Ionisation energy and electron affinity for a set of films that contain antimony

Here you will find 13 films that contain antimony, each with its ionisation energy and electron affinity. None of these values are measured. They come from LDA calculations run in CP2K 2026.2. The atomic positions and cell shapes were taken from a prior relaxation with r2SCAN.

```
crystal	crystal structure	film	ionisation energy (eV)	electron affinity (eV)
CaZn2Sb2(10-11)	P-3m1	10.2 Å	4.203	3.9
GaIn2Sb3(010)	Imm2	20.3 Å	4.569	4.5
In5Sb3P2(100)	Imm2	8.9 Å	4.965	4.1
CaZrNi2Sb2(11-20)	R3m	8.7 Å	3.995	3.8
GaInSb2(11-20)	R3m	6.7 Å	4.812	4.7
NaCdSb(010)	Pnma	9.4 Å	3.965	3.7
Na3SbS4(001)	I-43m	14.2 Å	6.194	4.3
AlInBSb3(010)	Cm	6.2 Å	4.970	4.8
Al2GaInSbAs3(010)	Cm	8.3 Å	5.141	4.1
RbSbF6(11-20)	R-3	15.5 Å	9.961	5.0
In3SbAs2(100)	I-4m2	6.6 Å	4.823	4.6
Ge2BiSbTe5(010)	Cm	6.1 Å	4.866	4.0
BSbO4(110)	I4_1/amd	8.9 Å	8.305	6.9
```

Across the table, a higher ionisation energy tends to go with a larger electron affinity. Al2GaInSbAs3(010) and GaInSb2(11-20) are an example where the tendency fails: the ionisation energy of Al2GaInSbAs3(010) is higher (5.141 eV against 4.812 eV), and still its electron affinity, 4.1 eV, is smaller than the 4.7 eV found for GaInSb2(11-20). A further exception is Ge2BiSbTe5(010). Its ionisation energy is higher than that of GaIn2Sb3(010) (4.866 eV against 4.569 eV), but its electron affinity is smaller (4.0 eV against 4.5 eV). The largest electron affinity here is that of BSbO4(110), 6.9 eV, and the smallest is that of NaCdSb(010), 3.7 eV.